For this exercise I calculated the Fermi velocities of 8 crystals of three elements with r2SCAN, running Quantum ESPRESSO 7.5, and collected the results in the table below. The crystal structures come from an earlier relaxation with LDA. The mean atomic mass column is taken from the formula, not from the calculations.

| crystal | structure | mean Fermi velocity (×10⁵ m/s) | mean atomic mass (u) |
|---|---|---|---|
| TiMoN2 | P-3m1 | 4.036 | 42.96 |
| ZrMoN2 | P-3m1 | 3.844 | 53.80 |
| NbNiSi | half-Heusler | 3.438 | 59.89 |
| Li2ScTa | Pmm2 | 3.562 | 59.95 |
| CrWB2 | Amm2 | 4.617 | 64.36 |
| HfMoN2 | P-3m1 | 4.076 | 75.61 |
| NiIrSi2 | P4mm | 4.755 | 76.77 |
| NiPtSi2 | P4mm | 6.004 | 77.49 |

Crystals with a higher mean atomic mass mostly have a higher Fermi velocity as well. Not every pair fits. The Fermi velocity of NbNiSi is lower than that of TiMoN2 (3.438 ×10⁵ m/s against 4.036 ×10⁵ m/s), although the mean atomic mass of NbNiSi is higher (59.89 u against 42.96 u). The 3 crystals that contain silicon have a mean Fermi velocity of 4.732 ×10⁵ m/s. For the others the mean is 4.027 ×10⁵ m/s. Compare NiIrSi2 and NiPtSi2: almost equal in mean atomic mass, at 76.77 u and 77.49 u, yet far apart in Fermi velocity, at 4.755 ×10⁵ m/s and 6.004 ×10⁵ m/s. I expected a steady trend along TiMoN2 4.036 ×10⁵ m/s, ZrMoN2 3.844 ×10⁵ m/s, HfMoN2 4.076 ×10⁵ m/s, a series in which just one element moves down a group, but the Fermi velocity changes direction.